# Crystals of space group P-3m1 compared by transverse speed of sound, Poisson's ratio and minimum optical phonon frequency

Each row is one of 9 crystals of space group P-3m1. The columns give transverse speed of sound, Poisson's ratio and minimum optical phonon frequency. Every value was calculated with PET-MAD-S 1.6, using UPET 0.3.1.

```
crystal	transverse speed of sound (km/s)	Poisson's ratio	min. optical phonon at Γ (cm⁻¹)
TiNbN2	5.3	0.19	140
NaLiNb2O4	4.1	0.22	72
Ge3SeS2	2.7	0.24	-133
Mg6Te5Se	2.6	0.23	39
Hf2TiSi3	2.5	0.33	109
Al2CdCu	2.4	0.32	47
Cd2PbSe2S	1.9	0.32	53
Cs2TiWI6	1.4	0.25	-199
InAg2Au	1.4	0.38	52
```

The highest Poisson's ratio belongs to InAg2Au, at 0.38. The lowest belongs to TiNbN2, at 0.19. The trend is negative. A higher transverse speed of sound usually comes with a lower Poisson's ratio. The trend fails for Hf2TiSi3 and Cs2TiWI6. By transverse speed of sound, Hf2TiSi3 is ahead: 2.5 km/s against 1.4 km/s. By Poisson's ratio, the result is higher for Hf2TiSi3: 0.33 against 0.25. In the table below, a negative frequency denotes an imaginary one. A structure with an imaginary frequency is not stable in this form.